# Substitution energy, distance to the site's neighbours and change in volume per atom for a set of bismuth-doped crystals

The table below lists the substitution energy, distance to the site's neighbours and change in volume per atom of 12 bismuth-doped crystals. I calculate all values with PBEsol in VASP.

| crystal | crystal structure | defect | substitution energy (eV) | mean distance to neighbours (Å) | change in volume (%) |
|---|---|---|---|---|---|
| GeO2 | P4_2/mnm | Bi-doped, cell of 24 atoms | 4.202 | 2.133 | 7.840 |
| GeSnO4 | P-42_1m | Bi-doped, cell of 24 atoms | 2.986 | 2.166 | 3.369 |
| HfTiCN | I-4m2 | Bi-doped, cell of 32 atoms | 7.471 | 2.389 | 3.724 |
| MoN | WC type | Bi-doped, cell of 36 atoms | 4.992 | 2.397 | 3.663 |
| ZrC | rock salt | Bi-doped, cell of 32 atoms | 7.469 | 2.447 | 1.792 |
| Si | diamond | Bi-doped, cell of 32 atoms | 1.483 | 2.642 | 2.010 |
| Si7Ge3Sn2 | P3m1 | Bi-doped, cell of 36 atoms | 1.030 | 2.652 | 0.622 |
| Zn2BeCd3S6 | P3m1 | Bi-doped, cell of 36 atoms | 2.433 | 2.712 | 1.430 |
| Cd2HgTe2S | P3m1 | Bi-doped, cell of 24 atoms | 1.104 | 2.813 | −0.085 |
| Cr2AgTe4 | spinel | Bi-doped, cell of 28 atoms | 0.738 | 2.926 | 4.044 |
| CdPbTe2 | R-3m | Bi-doped, cell of 28 atoms | 1.117 | 3.104 | −0.096 |
| MgPb2 | P-6m2 | Bi-doped, cell of 24 atoms | 0.003 | 3.351 | 0.229 |

As a rule, though not a strict one, a crystal with a larger distance to the site's neighbours has a lower substitution energy. Against this tendency, Bi-doped ZrC has a larger distance to the site's neighbours than Bi-doped GeSnO4 (2.447 Å against 2.166 Å) and yet a higher substitution energy (7.469 eV against 2.986 eV). Another exception comes from Bi-doped HfTiCN and Bi-doped GeO2. The distance to the site's neighbours of Bi-doped HfTiCN is larger, at 2.389 Å compared with 2.133 Å for Bi-doped GeO2, but Bi-doped HfTiCN still shows a substitution energy of 7.471 eV, which is higher than the 4.202 eV of Bi-doped GeO2.

All defects here are neutral. Their energies assume that atoms are exchanged with the pure elements.